Calculations with r2SCAN in VASP 6.6.1 gave the band gap, density, formation energy and volume per atom listed here for 11 crystals that contain lithium.

| crystal | structure | band gap (eV) | density (g/cm³) | formation energy (eV/atom) | volume per atom (Å³) |
|---|---|---|---|---|---|
| Li2GeN2 | I4/mmm | 1.53 | 2.631 | -0.23 | 14.454 |
| LiHS | Pcca | 3.97 | 1.423 | -0.89 | 15.565 |
| LiAg3 | P6_3/mmc | 0.00 | 8.276 | -0.12 | 16.581 |
| NaLi2LaP2 | P-3m1 | 1.04 | 3.451 | -1.11 | 19.065 |
| LiTaS3 | R3c | 1.20 | 4.933 | -1.16 | 19.125 |
| LiIn | Fd-3m | 0.00 | 5.126 | -0.37 | 19.723 |
| Li2In5Ag | I4/mmm | 0.00 | 6.779 | -0.19 | 21.308 |
| LiIn3 | P6_3/mmc | 0.00 | 6.301 | -0.19 | 23.151 |
| Rb2Li2SeS | Pmm2 | 3.14 | 3.272 | -1.40 | 25.024 |
| Ac4LiHgGe2 | R-3m | 0.00 | 8.439 | -0.48 | 31.013 |
| Na3LiBr4 | P-43m | 4.96 | 2.574 | -1.81 | 31.899 |

Splitting the table gives a mean band gap of 0.00 eV for the 3 crystals that contain indium and 1.98 eV for all others. Where the density is higher, the band gap is mostly smaller. LiTaS3 and NaLi2LaP2 go against this tendency. The density of LiTaS3 is higher (4.933 g/cm³ against 3.451 g/cm³), yet its band gap is larger: 1.20 eV against 1.04 eV.